The table lists the minimum optical phonon frequency and minimum direct gap of 8 crystals that contain oxygen, which we calculate with PBE in GPAW.

```
crystal     structure  min. optical phonon at Γ (cm⁻¹)  minimum direct gap (eV)
ZrO2         fluorite                              221                    3.778
KClO4           F-43m                              −88                    5.130
Mg2ZnCdO4        P3m1                               56                    0.981
CaNbAsO6         P312                               29                    2.479
RbClO4          F-43m                              −60                    5.188
SrO2           I4/mmm                              −26                    3.100
BaCO3             R3m                              131                    4.568
BaSrSnPbO6        I-4                              −87                    0.537
```

BaSrSnPbO6 gives the smallest minimum direct gap we find in this table, 0.537 eV, while RbClO4 gives the largest minimum direct gap, 5.188 eV. The minimum optical phonon frequency does not follow the minimum direct gap in any clear way in this set. Where the phonon table shows a negative frequency, we read it as an imaginary one. It indicates that the structure, in this form, is not stable.